**Table of mean nearest-neighbour distance and Grüneisen parameter for crystals of space group P-3m1 that contain palladium**

Here are 6 crystals of space group P-3m1 that contain palladium with their mean nearest-neighbour distance and Grüneisen parameter, calculated with PBEsol using VASP 6.6.1.

| crystal | mean nearest-neighbour distance (Å) | Grüneisen parameter at 300 K |
|---|---|---|
| Cs2PdC2 | 2.22 | 1.226 |
| InAuPd2 | 2.74 | 2.696 |
| Cd3Pd2 | 2.72 | 1.981 |
| CuPdSb2 | 2.67 | 1.998 |
| In3Pd2 | 2.74 | 2.185 |
| K2PdC2 | 2.10 | 1.164 |

On the whole, the mean nearest-neighbour distance rises with the Grüneisen parameter in this table. Against this, CuPdSb2 has a larger Grüneisen parameter than Cd3Pd2 (1.998 against 1.981), while its mean nearest-neighbour distance is smaller: 2.67 Å against 2.72 Å. The largest Grüneisen parameter belongs to InAuPd2 (2.696), while K2PdC2 has the smallest (1.164).